## Minimum direct gap and mean nearest-neighbour distance for a set of crystals of space group P4_2/mnm

In this example we computed the minimum direct gap and mean nearest-neighbour distance of 9 crystals of space group P4_2/mnm. Every calculation used LDA and was run in GPAW.

```
crystal	minimum direct gap (eV)	mean nearest-neighbour distance (Å)
ZnSe	1.42	2.3849
AlAs	1.51	2.4243
AlP	1.69	2.3376
AlN	4.00	1.8565
BaO	1.69	2.5310
MgO	3.56	1.9333
GaN	1.97	1.9290
HfO2	3.84	2.0654
AlSb	0.95	2.6281
```

The mean nearest-neighbour distance was largest for AlSb at 2.6281 Å and smallest for AlN at 1.8565 Å. When we sorted the crystals by minimum direct gap, the mean nearest-neighbour distance mostly went the other way: where the minimum direct gap was larger, the mean nearest-neighbour distance was usually smaller. Not all crystals followed this. Compared with ZnSe, BaO had a larger minimum direct gap, 1.69 eV against 1.42 eV, and still a larger mean nearest-neighbour distance, 2.5310 Å against 2.3849 Å.